Silicon vacancies: computed outward shift of the neighbours and maximum shift of a host atom

The table lists outward shift of the neighbours and maximum shift of a host atom for 18 silicon vacancies, calculated at the PBEsol level with the unnamed code.

\begin{tabular}{lrrrr}
\hline
crystal & crystal structure & defect & mean outward shift of neighbours (Å) & max. shift of a host atom (Å) \\
\hline
CoNiPtSi3 & R3m & Si vacancy (next to 1 Co, 3 Ni, 3 Pt and 3 Si), cell of 23 atoms & 0.000 & 0.090 \\
TiSi3O8 & P2/m & Si vacancy (site 1 of 2), cell of 47 atoms & 0.138 & 0.171 \\
YSiTe3 & – & Si vacancy, sheet, cell of 39 atoms & -0.537 & 1.406 \\
Si4Sn3 & R3m & Si vacancy (site 8 of 8), cell of 41 atoms & -0.454 & 1.980 \\
W2Si3Ge & Cmmm & Si vacancy (next to 2 Ge, 3 Si and 5 W), cell of 23 atoms & -0.033 & 0.165 \\
NiPtSi2 & Pm & Si vacancy (next to 2 Ni, 4 Pt and 4 Si), cell of 23 atoms & -0.055 & 0.196 \\
Si13Sn & R3 & Si vacancy (site 1 of 5), cell of 41 atoms & -0.358 & 0.957 \\
CoNiSi2 & Pmc2\_1 & Si vacancy (next to 4 Co, 2 Ni and 2 Si), cell of 31 atoms & 0.002 & 0.111 \\
Si5Sn2 & R3m & Si vacancy (site 1 of 10), cell of 41 atoms & -0.419 & 0.455 \\
PdSi & Pnma & Si vacancy, cell of 31 atoms & -0.001 & 0.099 \\
Pd6Si2Ge & P3 & Si vacancy (site 2 of 2), cell of 26 atoms & -0.054 & 0.224 \\
Si3Ge & R3m & Si vacancy (next to 3 Ge and 1 Si), +1\% biaxial strain in the (0001) plane, cell of 51 atoms & -0.307 & 0.331 \\
Ti3TaSi8 & Cm & Si vacancy (site 1 of 6), cell of 23 atoms & -0.044 & 0.292 \\
Si3GeO8 & C2 & Si vacancy (site 2 of 2), cell of 47 atoms & -0.135 & 0.631 \\
Si15Ge & Cm & Si vacancy (site 7 of 15), cell of 47 atoms & -0.524 & 1.901 \\
Si3Ge5Sn2 & Imm2 & Si vacancy (site 1 of 2), cell of 29 atoms & -0.457 & 0.528 \\
Sc4Ir7Si6 & Im-3m & Si vacancy, cell of 33 atoms & 0.027 & 0.173 \\
Si5GeN8 & R-3m & Si vacancy (6-fold site), cell of 27 atoms & 0.146 & 0.258 \\
\hline
\end{tabular}

Where the maximum shift of a host atom is larger, the outward shift of the neighbours is mostly smaller. The tendency does not hold for the Si vacancy in Si5GeN8 and the Si vacancy in W2Si3Ge. With a larger maximum shift of a host atom (0.258 Å against 0.165 Å), the Si vacancy in Si5GeN8 still has a larger outward shift of the neighbours (0.146 Å against -0.033 Å).

The Si vacancy in TiSi3O8 is also an exception: its maximum shift of a host atom of 0.171 Å is larger than the 0.090 Å of the Si vacancy in CoNiPtSi3, yet its outward shift of the neighbours of 0.138 Å is larger than that of the Si vacancy in CoNiPtSi3 (0.000 Å). The 4 crystals that contain tin have a mean outward shift of the neighbours of -0.422 Å, the others one of -0.098 Å. The outward shifts of the neighbours span -0.537 Å (the Si vacancy in YSiTe3) to 0.146 Å (the Si vacancy in Si5GeN8).